Results for crystals that contain oxygen: band gap and elastic constant C11

Listed below are 10 crystals that contain oxygen together with their band gap and elastic constant C11. These quantities were computed with PBE, and the calculations were run in the unnamed plane-wave code.

| crystal | structure | band gap (eV) | C11 (GPa) |
|---|---|---|---|
| OsO3 | ReO3 type | 0.0 | 578.0 |
| TcO3 | ReO3 type | 0.0 | 536.6 |
| SrNbO3 | cubic perovskite | 0.0 | 338.3 |
| KLaHf2O6 | Fm-3m | 2.5 | 337.9 |
| Be3CdO4 | I-42m | 3.0 | 264.4 |
| SrHfO3 | P4/mbm | 3.7 | 244.7 |
| Na2TaNbO6 | P4/m | 2.0 | 221.5 |
| MgO | P6_3mc | 3.5 | 184.1 |
| TiO2 | P3_121 | 3.4 | 92.0 |
| LiI3O8 | P-4 | 3.0 | 28.0 |

Crystals with a larger band gap generally have a lower elastic constant C11, although the relation is not strict. One deviation concerns SrHfO3 and LiI3O8. The band gap is larger for SrHfO3, at 3.7 eV against 3.0 eV, but the elastic constant C11 of SrHfO3, 244.7 GPa, is higher than that of LiI3O8, 28.0 GPa.

A further exception is found for Be3CdO4 and Na2TaNbO6: Be3CdO4 has the larger band gap of the two (3.0 eV against 2.0 eV), yet its elastic constant C11 of 264.4 GPa is higher than that of Na2TaNbO6 (221.5 GPa). The values of the elastic constant C11 span the interval between 28.0 GPa, found for LiI3O8, and 578.0 GPa, found for OsO3.

Band gaps calculated with PBE are generally smaller than measured values.